Listed below are 8 crystals that contain phosphorus with their heat capacity at 300 K, Grüneisen parameter and density, as computed with PBEsol in VASP 6.6.1.

```
crystal    structure  isobaric heat capacity at 300 K (J/(K·mol of atoms))  Grüneisen parameter at 300 K  density (g/cm³)
YScP2O8        I-4m2                                                    17                           1.0              4.0
Al3PN2          P3m1                                                    18                           0.5              2.9
Mo3PC2           R32                                                    19                           1.5              8.2
Al2GaP3        I-4m2                                                    21                           0.5              2.9
Al2InP3         Imm2                                                    21                           0.5              3.3
GaAlP2           R3m                                                    21                           0.6              3.2
In2PN            R3m                                                    22                           0.8              5.7
SrCaCd4P4       C2/m                                                    24                           1.5              5.2
```

Among the crystals, the 4 that contain aluminium average 0.5 in Grüneisen parameter, against 1.2 for the remainder. The Grüneisen parameter and the density tend to increase together across the table. YScP2O8 departs from this tendency: its Grüneisen parameter is larger than that of In2PN (1.0 against 0.8), yet its density is lower (4.0 g/cm³ against 5.7 g/cm³).